For 7 crystals of space group P4/mmm that contain nitrogen, the table gives heat capacity at 300 K and Young's modulus. Everything in it was computed with PBEsol in VASP.

```
crystal   isobaric heat capacity at 300 K (J/(K·mol of atoms))  Young's modulus (GPa)
TiAlN2                                                   17.97                  478.0
ScHfN2                                                   19.27                  458.2
ScZrN2                                                   19.36                  431.5
ZrTiN2                                                   19.78                  428.9
TiGaN2                                                   20.20                  350.1
TiInN2                                                   21.37                  277.7
SrCa2BiN                                                 23.58                  107.4
```

Ranking by heat capacity at 300 K and ranking by Young's modulus give mirror-image orders here, with no crystal out of place. Going down the group in TiAlN2 17.97 J/(K·mol of atoms), TiGaN2 20.20 J/(K·mol of atoms), TiInN2 21.37 J/(K·mol of atoms), the heat capacity at 300 K rises with each step. The highest heat capacity at 300 K here belongs to SrCa2BiN, at 23.58 J/(K·mol of atoms). The lowest heat capacity at 300 K belongs to TiAlN2, at 17.97 J/(K·mol of atoms).